Calculations with r2SCAN in VASP 6.6.1 gave the effective electron mass, effective hole mass and band gap of 15 crystals that contain tantalum, which are listed in the table. The geometries came from an earlier relaxation with PBEsol. No calculation was needed for the mean atomic mass, which followed from the formula.

```json
[
  {"crystal": "Mg4Ta2Se9", "structure": "P-3c1", "electron mass (mₑ)": 0.366, "hole mass (mₑ)": 0.458, "mean atomic mass (u)": 77.99, "band gap (eV)": 0.8},
  {"crystal": "Ba3Ta2PbO9", "structure": "P-3m1", "electron mass (mₑ)": 1.481, "hole mass (mₑ)": 0.545, "mean atomic mass (u)": 75.01, "band gap (eV)": 2.9},
  {"crystal": "ScTaPb2O6", "structure": "Amm2", "electron mass (mₑ)": 1.054, "hole mass (mₑ)": 0.595, "mean atomic mass (u)": 73.63, "band gap (eV)": 3.2},
  {"crystal": "Mg4Ta2S9", "structure": "P-3c1", "electron mass (mₑ)": 0.550, "hole mass (mₑ)": 0.614, "mean atomic mass (u)": 49.84, "band gap (eV)": 1.4},
  {"crystal": "Ta2Te2Se9", "structure": "Fdd2", "electron mass (mₑ)": 0.955, "hole mass (mₑ)": 0.813, "mean atomic mass (u)": 102.14, "band gap (eV)": 0.5},
  {"crystal": "TaIrO4", "structure": "P2_1/c", "electron mass (mₑ)": 0.868, "hole mass (mₑ)": 1.119, "mean atomic mass (u)": 72.86, "band gap (eV)": 0.5},
  {"crystal": "Sr2TaBiO6", "structure": "Pmm2", "electron mass (mₑ)": 2.093, "hole mass (mₑ)": 1.176, "mean atomic mass (u)": 66.12, "band gap (eV)": 2.1},
  {"crystal": "Ta2S5", "structure": "Pmmn", "electron mass (mₑ)": 0.759, "hole mass (mₑ)": 1.403, "mean atomic mass (u)": 74.60, "band gap (eV)": 1.0},
  {"crystal": "Lu2ScTaO7", "structure": "Ama2", "electron mass (mₑ)": 1.242, "hole mass (mₑ)": 1.732, "mean atomic mass (u)": 62.53, "band gap (eV)": 3.8},
  {"crystal": "YTaO4", "structure": "P2_1", "electron mass (mₑ)": 1.431, "hole mass (mₑ)": 1.897, "mean atomic mass (u)": 55.64, "band gap (eV)": 3.6},
  {"crystal": "MgTa2O6", "structure": "P4_2/mnm", "electron mass (mₑ)": 1.661, "hole mass (mₑ)": 1.931, "mean atomic mass (u)": 53.58, "band gap (eV)": 3.4},
  {"crystal": "Li4TaNbVBiO12", "structure": "R3", "electron mass (mₑ)": 1.696, "hole mass (mₑ)": 2.127, "mean atomic mass (u)": 37.68, "band gap (eV)": 2.0},
  {"crystal": "TaSbO5", "structure": "Pmma", "electron mass (mₑ)": 0.500, "hole mass (mₑ)": 2.181, "mean atomic mass (u)": 54.67, "band gap (eV)": 0.7},
  {"crystal": "TaVO5", "structure": "P2_1/m", "electron mass (mₑ)": 3.145, "hole mass (mₑ)": 2.467, "mean atomic mass (u)": 44.56, "band gap (eV)": 1.8},
  {"crystal": "LaTaO4", "structure": "P-4m2", "electron mass (mₑ)": 0.837, "hole mass (mₑ)": 4.707, "mean atomic mass (u)": 63.98, "band gap (eV)": 2.4}
]
```

- The effective hole mass was largest for LaTaO4, with 4.707 mₑ, and smallest for Mg4Ta2Se9, with 0.458 mₑ.
- Crystals with a higher mean atomic mass mostly had a smaller effective hole mass.
- Against this, LaTaO4 had a higher mean atomic mass than Mg4Ta2S9 (63.98 u and 49.84 u), while its effective hole mass was larger (4.707 mₑ and 0.614 mₑ).
- For the 11 entries that contain oxygen, the mean effective hole mass came to 1.862 mₑ. For the others it came to 0.822 mₑ.

Not all of these crystals are necessarily obtainable in practice, and some are purely hypothetical. Calculations of this kind did not settle that question.